# Data on minimum direct gaps for crystals that contain silicon

The table below holds the minimum direct gaps of 16 crystals that contain silicon, obtained from PBEsol+D3 calculations performed in SIESTA 5.4.2. Before the calculations, each crystal structure was relaxed with PBEsol. Unlike the other columns, the mean atomic mass comes directly from the formula, not from the calculations.

```
crystal      structure  minimum direct gap (eV)  mean atomic mass (u)
Si3As4            P31c                      0.3                    55
Si3P4             P31c                      0.7                    30
ZnSiO3            Imm2                      2.7                    28
Si3SnO8           Pmmm                      2.9                    28
Si2GeN4         P2_1/m                      3.8                    26
MgZnSiO4    I2_12_12_1                      3.5                    26
MgZnSi2N4         P2_1                      4.1                    25
Mg4SiGeO8         P3m1                      3.9                    23
MgSiN2          Pna2_1                      4.6                    20
SiC        zinc blende                      4.5                    20
Si3N4            Fd-3m                      3.2                    20
Si3N4           P6_3/m                      4.2                    20
Si3N4             P31c                      4.5                    20
SiO2            P6_222                      5.8                    20
SiO2              Ima2                      7.0                    20
SiO2            P3_221                      6.0                    20
```

At the extremes of minimum direct gap lie SiO2 (Ima2), with 7.0 eV, and Si3As4, with 0.3 eV. Crystals with a higher mean atomic mass tend to have a smaller minimum direct gap. Compared with Si3N4 (Fd-3m), MgZnSi2N4 has a higher mean atomic mass, 25 u against 20 u, and nevertheless a larger minimum direct gap, 4.1 eV against 3.2 eV. The minimum direct gap drops steadily as one element descends its group: Si3N4 (P31c) 4.5 eV, Si3P4 0.7 eV, Si3As4 0.3 eV.